The change in volume per atom and distance to the site's neighbours below are computed values. We got them with rigid-ion Morse in LAMMPS, for 14 germanium-doped crystals.

```
crystal	crystal structure	defect	change in volume (%)	mean distance to neighbours (Å)
Al2SiO5	Pnma	Ge-doped, cell of 32 atoms	1.63	1.694
SnO2	Pa-3	Ge-doped, cell of 48 atoms	-1.28	1.957
SiO2	P4_12_12	Ge-doped, cell of 24 atoms	4.68	1.709
ZnSnO3	R-3	Ge-doped, cell of 40 atoms	-1.52	1.906
Li2SiO3	Cmc2_1	Ge-doped, cell of 36 atoms	1.71	1.707
Zn2SiSnO6	P2_1/c	Ge-doped, cell of 40 atoms	1.01	1.886
CaLi2SiO4	I-42m	Ge-doped, cell of 32 atoms	1.53	1.699
ZrSiO4	I4_1/amd	Ge-doped, cell of 36 atoms	1.41	1.685
Ca2SnO4	Pbam	Ge-doped, cell of 56 atoms	-1.13	1.935
Zn2SiO4	I-42d	Ge-doped, cell of 28 atoms	1.58	1.713
TiO2	Fd-3m	Ge-doped, cell of 24 atoms	-1.38	1.722
SrTiO3	cubic perovskite	Ge-doped, cell of 40 atoms	-0.90	1.917
Si3SnO8	Immm	Ge-doped, cell of 48 atoms	0.93	1.890
ZnSi2SnO7	C2	Ge-doped, cell of 33 atoms	0.94	1.720
```

Put the distance to the site's neighbours next to the change in volume per atom. Mostly, when one goes up, the other goes down. But look at Ge-doped SiO2 and Ge-doped ZrSiO4. Ge-doped SiO2 has the larger distance to the site's neighbours, 1.709 Å against 1.685 Å. Yet its change in volume per atom is larger: 4.68 % against 1.41 %. Another exception is Ge-doped SrTiO3 and Ge-doped TiO2. Of the two, Ge-doped SrTiO3 has the larger distance to the site's neighbours, 1.917 Å to 1.722 Å. Yet the change in volume per atom of Ge-doped SrTiO3 is larger, -0.90 % to -1.38 %. The distance to the site's neighbours of Ge-doped SiO2 is 1.709 Å. For Ge-doped Zn2SiO4 it's 1.713 Å. Almost the same. But the change in volume per atom is 4.68 % for one and 1.58 % for the other.